Computed values of formation energy and Debye temperature for crystals of four elements

In the table I have put together the formation energy and Debye temperature of 11 crystals of four elements. I calculated every value myself in MACE at the MACE-MPA-0+D3(BJ) level.

| crystal | formation energy (eV/atom) | elastic Debye temperature (K) |
|---|---|---|
| SrAgPO4 (Cmcm) | −2.369 | 296.8 |
| Ba5CaSb2N2 (I4/mmm) | −0.881 | 225.4 |
| SiGe2SnO8 (Cmmm) | −2.100 | 732.7 |
| NaLiY2S4 (P-1) | −1.977 | 385.4 |
| TiGeN2O (Cc) | −1.224 | 390.4 |
| AlGaIn8As10 (Cm) | −0.209 | 226.6 |
| Ba2ScTaO6 (P4/mmm) | −3.395 | 507.2 |
| Al5GaIn2O12 (P1) | −2.675 | 591.9 |
| Y7ScIn4N12 (I4/mmm) | −1.192 | 554.7 |
| ZnSnSbP (I2_12_12_1) | −0.035 | 216.8 |
| CaAlGa3O7 (P1) | −2.540 | 427.7 |

I found the highest Debye temperature for SiGe2SnO8, at 732.7 K, while the lowest belongs to ZnSnSbP, at 216.8 K. As far as I can see, the formation energy tends to be lower where the Debye temperature is higher, with some exceptions. For Y7ScIn4N12 and SrAgPO4, the relation is reversed. The Debye temperature of Y7ScIn4N12 is higher (554.7 K against 296.8 K), but its formation energy is higher (−1.192 eV/atom against −2.369 eV/atom). The mean Debye temperature is 491.1 K among the 6 crystals that contain oxygen and 321.8 K among those that do not.